# Calculated density, formation energy and mean nearest-neighbour distance of crystals of space group Pmmm that contain silicon

For 16 crystals of space group Pmmm that contain silicon, the density, formation energy and mean nearest-neighbour distance were calculated with PET-OMat-S in UPET 0.3.1. The results are given in the following table. The mean atomic mass is included for reference. It is determined by the formula, not by the calculations.

| crystal | density (g/cm³) | formation energy (eV/atom) | mean atomic mass (u) | mean nearest-neighbour distance (Å) |
|---|---|---|---|---|
| Zr2SiGeTe8 | 5.6 | -0.2482 | 109 | 2.82 |
| TaNbSi2 | 8.6 | -0.2606 | 83 | 2.60 |
| Cu3Pt3Si2 | 12.8 | -0.2889 | 104 | 2.59 |
| Ti2SiSn | 5.8 | -0.2918 | 61 | 2.75 |
| ZrVSi2 | 5.3 | -0.3424 | 50 | 2.65 |
| ZrTi2WSi4 | 6.5 | -0.3442 | 60 | 2.59 |
| HfCoSi2 | 8.6 | -0.3685 | 73 | 2.71 |
| Pd3Pt3Si2 | 13.6 | -0.3836 | 120 | 2.73 |
| Co3RuSi8 | 5.1 | -0.3868 | 42 | 2.35 |
| HfTi2V2Si3 | 6.4 | -0.3925 | 58 | 2.59 |
| Co3PdSi8 | 5.2 | -0.3961 | 42 | 2.33 |
| Ti2TaVSi4 | 6.3 | -0.3977 | 55 | 2.55 |
| ZrTi2TaSi4 | 6.2 | -0.4370 | 60 | 2.60 |
| Co3NiSi8 | 5.0 | -0.4439 | 38 | 2.31 |
| Ti3TaSi4 | 6.0 | -0.4573 | 55 | 2.60 |
| HfTi3Si2Ge2 | 6.7 | -0.4654 | 65 | 2.64 |

At 2.82 Å, the mean nearest-neighbour distance of Zr2SiGeTe8 is the largest in this set. That of Co3NiSi8, at 2.31 Å, is the smallest. A tendency is apparent: where the mean nearest-neighbour distance is larger, the mean atomic mass is usually higher as well. The tendency is not followed by ZrVSi2 and Cu3Pt3Si2. Here ZrVSi2 has the larger mean nearest-neighbour distance, 2.65 Å compared with 2.59 Å, while its mean atomic mass of 50 u is lower than the value of 104 u for Cu3Pt3Si2. The comparison of Ti2SiSn with TaNbSi2 also runs counter to the tendency, since Ti2SiSn has a larger mean nearest-neighbour distance than TaNbSi2, 2.75 Å against 2.60 Å, but its mean atomic mass of 61 u is lower than the 83 u found for TaNbSi2. Cu3Pt3Si2 and Ti3TaSi4 have almost equal mean nearest-neighbour distances, 2.59 Å and 2.60 Å. Their mean atomic masses, however, are clearly different: 104 u and 55 u. These results do not indicate whether each crystal can actually be made, and some of the crystals exist only on paper.